## Debye temperature, lattice parameter a and shear modulus of crystals of the Cu3Au type

The table below lists Debye temperature, lattice parameter a and shear modulus for 11 crystals of the Cu3Au type, calculated with LDA in SIESTA 5.4.2.

```
crystal,elastic Debye temperature (K),a (Å),shear modulus (GPa)
ZnAu3,172.53,3.998,28
PtW3,352.49,3.927,140
AgAu3,183.01,4.050,33
GaAu3,134.25,4.042,17
TaFe3,427.29,3.586,105
Ni3Sn,446.92,3.650,96
Au3Sn,126.59,4.174,16
Mg3P,360.60,4.190,19
TaZn3,413.04,3.803,102
AgMo3,407.66,3.926,99
VFe3,602.29,3.460,136
```

There is an inverse tendency between Debye temperature and lattice parameter a. Where the Debye temperature is higher, the lattice parameter a is mostly smaller. Mg3P and ZnAu3 do not fit the tendency. The Debye temperature of Mg3P is higher (360.60 K against 172.53 K), while its lattice parameter a is larger (4.190 Å against 3.998 Å).